### Crystals of two elements compared by density of states near the Fermi level and Fermi velocity

The table below gives the density of states near the Fermi level and Fermi velocity of 9 crystals of two elements, calculated with LDA in GPAW. Keep in mind that the structures were not relaxed with the same method: the relaxation was done with PBE. Unlike the other columns, the mean atomic mass needs no calculation, since the formula alone fixes it.

| crystal | structure | DOS within 0.2 eV of the Fermi level (states/eV per atom) | mean atomic mass (u) | mean Fermi velocity (×10⁵ m/s) |
|---|---|---|---|---|
| TiAl | R-3m | 1.12 | 37.4 | 2.819 |
| TiV | R-3m | 1.78 | 49.4 | 3.311 |
| Fe3Co | Cmmm | 0.94 | 56.6 | 3.048 |
| BaSi2 | P6/mmm | 0.63 | 64.5 | 5.460 |
| VSe | NiAs type | 1.04 | 65.0 | 2.045 |
| Nb2Mn | P-3m1 | 0.78 | 80.2 | 4.727 |
| GeSn | NiAs type | 0.52 | 95.7 | 9.766 |
| Zn2Bi | P6/mmm | 0.42 | 113.2 | 11.239 |
| PdPt | P-3m1 | 2.10 | 150.8 | 2.738 |

Compare density of states near the Fermi level and Fermi velocity and you find that the higher the density of states near the Fermi level, the lower the Fermi velocity, in most but not all cases. TiV and VSe run against this: TiV has the higher density of states near the Fermi level (1.78 states/eV per atom against 1.04 states/eV per atom), yet its Fermi velocity is higher (3.311 ×10⁵ m/s against 2.045 ×10⁵ m/s). If we sort the table by density of states near the Fermi level, PdPt comes out on top with 2.10 states/eV per atom and Zn2Bi at the bottom with 0.42 states/eV per atom.